**Computed shear modulus, transverse speed of sound and elastic constant C33 for a set of crystals of four elements**

Here we compare 14 crystals of four elements in terms of their shear modulus, transverse speed of sound and elastic constant C33. The values were computed with MACE-MPA-0+D3(BJ), using MACE.

```json
[
  {"crystal": "CsLiNb2O6", "structure": "R3", "shear modulus (GPa)": 21.0, "transverse speed of sound (km/s)": 2.3, "C33 (GPa)": 48.63},
  {"crystal": "Mg2Cd4SeS5", "structure": "P3m1", "shear modulus (GPa)": 13.2, "transverse speed of sound (km/s)": 1.8, "C33 (GPa)": 87.98},
  {"crystal": "Zn2Cd2TeSe3", "structure": "R3m", "shear modulus (GPa)": 14.4, "transverse speed of sound (km/s)": 1.6, "C33 (GPa)": 88.64},
  {"crystal": "BaSrSeO", "structure": "P4/mmm", "shear modulus (GPa)": 29.8, "transverse speed of sound (km/s)": 2.4, "C33 (GPa)": 102.27},
  {"crystal": "GaCu2BS4", "structure": "I-4", "shear modulus (GPa)": 40.0, "transverse speed of sound (km/s)": 3.0, "C33 (GPa)": 133.41},
  {"crystal": "GaBSbP", "structure": "P3m1", "shear modulus (GPa)": 40.2, "transverse speed of sound (km/s)": 2.8, "C33 (GPa)": 155.42},
  {"crystal": "AlGaIn2S6", "structure": "P-6m2", "shear modulus (GPa)": 32.1, "transverse speed of sound (km/s)": 2.8, "C33 (GPa)": 168.91},
  {"crystal": "LaScIn2O6", "structure": "P-3m1", "shear modulus (GPa)": 48.2, "transverse speed of sound (km/s)": 2.9, "C33 (GPa)": 189.05},
  {"crystal": "Lu2GaInO6", "structure": "P-6m2", "shear modulus (GPa)": 66.2, "transverse speed of sound (km/s)": 2.8, "C33 (GPa)": 214.21},
  {"crystal": "Lu2ScAlO6", "structure": "P-6m2", "shear modulus (GPa)": 77.7, "transverse speed of sound (km/s)": 3.3, "C33 (GPa)": 238.32},
  {"crystal": "ScGa2InO6", "structure": "P-3m1", "shear modulus (GPa)": 75.9, "transverse speed of sound (km/s)": 3.6, "C33 (GPa)": 256.73},
  {"crystal": "BaCaSn2O6", "structure": "P4/mmm", "shear modulus (GPa)": 83.9, "transverse speed of sound (km/s)": 3.7, "C33 (GPa)": 284.90},
  {"crystal": "Ba2CaTi3O9", "structure": "P-3m1", "shear modulus (GPa)": 106.9, "transverse speed of sound (km/s)": 4.5, "C33 (GPa)": 335.42},
  {"crystal": "LuNbSi2O8", "structure": "I-4m2", "shear modulus (GPa)": 94.0, "transverse speed of sound (km/s)": 4.1, "C33 (GPa)": 459.04}
]
```

In this set, no crystal exceeds Ba2CaTi3O9 in shear modulus (106.9 GPa), and none falls below Mg2Cd4SeS5 (13.2 GPa). There is a general tendency for the shear modulus to be higher where the elastic constant C33 is higher.

A counterexample is provided by Mg2Cd4SeS5 and CsLiNb2O6. With an elastic constant C33 of 87.98 GPa, Mg2Cd4SeS5 lies above CsLiNb2O6 at 48.63 GPa, but its shear modulus, at 13.2 GPa, is lower than the 21.0 GPa found for CsLiNb2O6. If we separate out the 3 crystals that contain selenium, their mean shear modulus comes to 19.1 GPa, while the rest average 62.4 GPa.